# Maximum shift of a host atom, defect formation energy and gap between filled and empty levels across point defects in crystals that contain caesium

Each row is one of 9 point defects in crystals that contain caesium. The columns give maximum shift of a host atom, defect formation energy and gap between filled and empty levels. Every value was calculated with r2SCAN, using the unnamed code.

```
crystal	crystal structure	defect	max. shift of a host atom (Å)	defect formation energy (eV)	gap between filled and empty levels (eV)
CsGeI3	R3m	I vacancy, cell of 44 atoms	0.4	2.46	0.0
CsKTl2O2	P-1	Cs interstitial, cell of 37 atoms	2.9	1.63	0.0
Cs2InAgBr3Cl3	Fmm2	In interstitial, cell of 31 atoms	1.1	1.62	0.0
CsVBr3	P6_3/mmc	V vacancy, cell of 29 atoms	0.4	1.57	0.3
Cs4TlCl5	I4	Tl interstitial, cell of 41 atoms	1.5	1.49	1.0
ThCs2Cl6	P-3m1	Cl interstitial, cell of 28 atoms	0.5	1.29	0.0
CsAgC2	P4_2/mmc	H interstitial, cell of 33 atoms	0.6	1.14	0.6
Cs2MnTe2	Ibam	H interstitial, cell of 31 atoms	0.3	1.06	1.6
CsFeS2	Immm	O interstitial, cell of 33 atoms	0.3	-0.62	1.1
```

Sorting by defect formation energy roughly reverses the order by gap between filled and empty levels. The crystals with a higher defect formation energy mostly show a smaller gap between filled and empty levels. The V vacancy in CsVBr3 and the Cl interstitial in ThCs2Cl6 form an exception. The V vacancy in CsVBr3 has a higher defect formation energy (1.57 eV against 1.29 eV). Its gap between filled and empty levels is larger all the same (0.3 eV against 0.0 eV). The defects carry no charge. The energies assume atoms are exchanged with the pure elements.